Rigid-ion Morse calculations in LAMMPS give the maximum zone-centre phonon frequency without LO shift, minimum optical phonon frequency, mean nearest-neighbour distance and elastic constant C44 of the 6 crystals that contain oxygen listed here.

```
crystal	max. phonon at Γ, no LO shift (cm⁻¹)	min. optical phonon at Γ (cm⁻¹)	mean nearest-neighbour distance (Å)	C44 (GPa)
Al2O3 (R-3c)	925.8	257.04	1.82	113.8
MgGeO3 (R32)	847.1	188.21	1.91	87.8
ZnSnO3 (R-3)	755.6	128.87	2.01	40.3
MgZnSn2O6 (R3)	753.3	142.62	2.02	47.2
BaZrFe2O6 (R3)	809.9	120.45	2.05	55.9
Ba3ZrSn2O9 (P4/mmm)	863.4	81.50	2.24	92.0
```

Maximum zone-centre phonon frequency without LO shift and elastic constant C44 tend to rise together, with a higher maximum zone-centre phonon frequency without LO shift mostly paired with a higher elastic constant C44. ZnSnO3 and MgZnSn2O6 run against this: ZnSnO3 has the higher maximum zone-centre phonon frequency without LO shift (755.6 cm⁻¹ against 753.3 cm⁻¹), yet its elastic constant C44 is lower (40.3 GPa against 47.2 GPa).